Listed below are 9 crystals of space group P-3m1 that contain oxygen with their refractive index and mean nearest-neighbour distance. All values were calculated with PBEsol in VASP.

```
crystal,long-wavelength refractive index,mean nearest-neighbour distance (Å)
Y2SO2,2.3,2.37
LaYO3,2.2,2.33
Ba2SrCaNb2O9,2.1,2.14
As2O3,3.3,2.13
Hf2GeO6,2.4,2.10
SrCa3Nb2O9,2.0,2.08
YGa2InO6,2.1,1.99
CsInMo2O8,1.7,1.91
Mg2TiO4,1.9,1.89
```

The mean nearest-neighbour distance ranges from 1.89 Å for Mg2TiO4 to 2.37 Å for Y2SO2. The refractive index and the mean nearest-neighbour distance broadly rise together: the crystals with a higher refractive index mostly have a larger mean nearest-neighbour distance.

This does not hold for As2O3 and Y2SO2. The refractive index of As2O3 is higher (3.3 against 2.3), but its mean nearest-neighbour distance is smaller, at 2.13 Å against 2.37 Å. The tendency is also broken by Hf2GeO6 and LaYO3. Although a higher refractive index is found for Hf2GeO6 (2.4, compared with 2.2 for LaYO3), its mean nearest-neighbour distance, 2.10 Å, is smaller than the 2.33 Å of LaYO3.